Computed volume per atom and formation energy for a set of crystals that contain magnesium

The following table gathers calculated values of the volume per atom and formation energy for 9 crystals that contain magnesium. All of them come from MACE-MPA-0 calculations carried out in MACE.

<table>
<tr><th>crystal</th><th>volume per atom (Å³)</th><th>formation energy (eV/atom)</th></tr>
<tr><td>MgZnHg2Te4 (Pmm2)</td><td>34.598</td><td>-0.4273</td></tr>
<tr><td>MgCd3S4 (P-43m)</td><td>25.485</td><td>-0.8377</td></tr>
<tr><td>LuMgHg2 (Heusler)</td><td>22.337</td><td>-0.4168</td></tr>
<tr><td>MgCd2Ag4Sn (R-3m)</td><td>19.791</td><td>-0.0792</td></tr>
<tr><td>Mg2Zn2HgO5 (R3m)</td><td>13.348</td><td>-1.7670</td></tr>
<tr><td>Na2MgSiO4 (Pc)</td><td>13.190</td><td>-2.5963</td></tr>
<tr><td>MgTiPtO4 (Imma)</td><td>12.123</td><td>-2.0950</td></tr>
<tr><td>Mg4ZrSnO8 (F-43m)</td><td>11.764</td><td>-2.7151</td></tr>
<tr><td>MgPt3O6 (Cmmm)</td><td>11.569</td><td>-1.1132</td></tr>
</table>

Of the crystals in the table, MgCd2Ag4Sn has the highest formation energy, at -0.0792 eV/atom, and Mg4ZrSnO8 the lowest, at -2.7151 eV/atom. The volume per atom and the formation energy broadly go together: where the volume per atom is larger, the formation energy is usually higher as well. A counterexample is provided by Na2MgSiO4 and MgPt3O6. With a volume per atom of 13.190 Å³, Na2MgSiO4 lies above MgPt3O6 at 11.569 Å³, but its formation energy, at -2.5963 eV/atom, is lower than the -1.1132 eV/atom found for MgPt3O6. Another case is MgZnHg2Te4 compared with MgCd2Ag4Sn. Although MgZnHg2Te4 has a larger volume per atom (34.598 Å³ versus 19.791 Å³), its formation energy (-0.4273 eV/atom) is lower than that of MgCd2Ag4Sn (-0.0792 eV/atom). Compare Mg4ZrSnO8 and MgPt3O6: the volume per atom is 11.764 Å³ and 11.569 Å³, nearly identical, whereas the formation energy is -2.7151 eV/atom and -1.1132 eV/atom.